This file covers 16 crystals that contain carbon. Their densities of states near the Fermi level are results of calculations with r2SCAN in VASP 6.6.1, not measured values. The crystal structures were relaxed beforehand with PBEsol. The mean atomic mass is determined by the formula and is therefore independent of the method used.

```
crystal,structure,DOS within 0.2 eV of the Fermi level (states/eV per atom),mean atomic mass (u)
YMnC,P4/nmm,0.73,51.95
Zr3CN,R3c,0.72,59.94
TaMnC,I-4m2,0.60,82.63
VC,rock salt,0.52,31.48
Mn3In2Ru3C2,P4mm,0.47,72.17
Ti2SiC,R-3m,0.43,33.96
TiTaVC3,I4mm,0.42,52.63
NbMnC2,P6_3/mmc,0.39,42.97
ZrSi3Ge2C2,R3m,0.34,43.10
Zr2Ti2CN3,R3m,0.33,41.53
Ti2NbCN2,I4mm,0.30,38.11
Zr5CN4,C2/m,0.29,52.42
Ta2Mo2CN3,C2/m,0.21,75.98
Tl4C3,R-3m,0.16,121.94
SiC,R3m,0.14,20.05
Si3C,Pmn2_1,0.09,24.07
```

The density of states near the Fermi level ranges from 0.09 states/eV per atom for Si3C to 0.73 states/eV per atom for YMnC. These data do not suggest a clear dependence of the mean atomic mass on the density of states near the Fermi level. The mean density of states near the Fermi level is 0.55 states/eV per atom for the 4 crystals that contain manganese and 0.33 states/eV per atom for the rest of the table.